Calculated values (rVV10, Quantum ESPRESSO) of the density and volume per atom are tabulated for 10 crystals of two elements. The mean atomic mass requires no calculation beyond the formula.

```
crystal,density (g/cm³),volume per atom (Å³),mean atomic mass (u)
AlN (rock salt),3.94,8.6,20.5
GeS (rock salt),4.16,20.9,52.3
SiGe3 (P3m1),4.39,23.3,61.5
PdS2 (Pbca),4.79,19.7,56.8
GeTe (R3m),5.66,29.4,100.1
SnSe2 (CdI2 type),5.68,27.0,92.2
ZrTe2 (Pa-3),6.16,31.1,115.5
PdSe2 (Pbca),6.90,21.2,88.1
PbP (C2/m),7.12,27.8,119.1
PdTe2 (Pbca),7.67,26.1,120.5
```

As a rule, the mean atomic mass rises with the volume per atom in this table. An exception is GeTe: its volume per atom is larger than that of PdTe2 (29.4 Å³ against 26.1 Å³), yet its mean atomic mass is lower (100.1 u against 120.5 u).